The following values of volume per atom and formation energy were computed for 8 crystals of space group Fm-3m that contain tin. All calculations were performed with MACE-MPA-0 in MACE.

| crystal | volume per atom (Å³) | formation energy (eV/atom) |
|---|---|---|
| FeSn2H6 | 10.58 | 0.234 |
| HfTiSn2O6 | 13.20 | −2.459 |
| KYSn2O6 | 13.47 | −2.018 |
| ZrHfSn2O6 | 14.45 | −2.502 |
| Cu3Sn | 14.52 | 0.056 |
| Pd3Sn | 16.55 | −0.464 |
| InSn3 | 27.45 | 0.046 |
| Sr6SnPbO2 | 27.73 | −1.541 |

No clear relation between the volume per atom and the formation energy can be seen in this table. The table may be divided into the 4 crystals that contain oxygen and the others. The mean formation energy is −2.130 eV/atom in the first group and −0.032 eV/atom in the second.